Here are electron affinity, minimum direct gap and ionisation energy for 7 films with (010) faces. None of these are measured. They were calculated with PBE in Quantum ESPRESSO.

| crystal | crystal structure | film | electron affinity (eV) | minimum direct gap (eV) | ionisation energy (eV) |
|---|---|---|---|---|---|
| TaNbO5(010) | Cm | 3.9 Å | 4.0 | 2.848 | 6.7 |
| ZnSiN2(010) | Pna2_1 | 9.5 Å | 3.7 | 2.598 | 6.1 |
| GaAlN2(010) | Cm | 7.9 Å | 3.6 | 2.098 | 5.7 |
| Na2ZnGeO4(010) | C2/m | 7.6 Å | 3.0 | 1.454 | 4.3 |
| CuAgS(010) | Cmcm | 6.8 Å | 4.2 | 1.350 | 4.9 |
| Si7Ge(010) | Cmm2 | 9.5 Å, H-capped | 3.8 | 0.989 | 4.6 |
| Ga3AsP2(010) | Imm2 | 5.9 Å | 4.8 | 0.983 | 5.1 |

- There is a tendency here. A higher ionisation energy mostly means a larger minimum direct gap.
- Ga3AsP2(010) and Na2ZnGeO4(010) are one exception. The ionisation energy of Ga3AsP2(010) is higher (5.1 eV against 4.3 eV). But its minimum direct gap is smaller (0.983 eV against 1.454 eV).
- TaNbO5(010) has the highest ionisation energy, at 6.7 eV. Na2ZnGeO4(010) has the lowest, at 4.3 eV.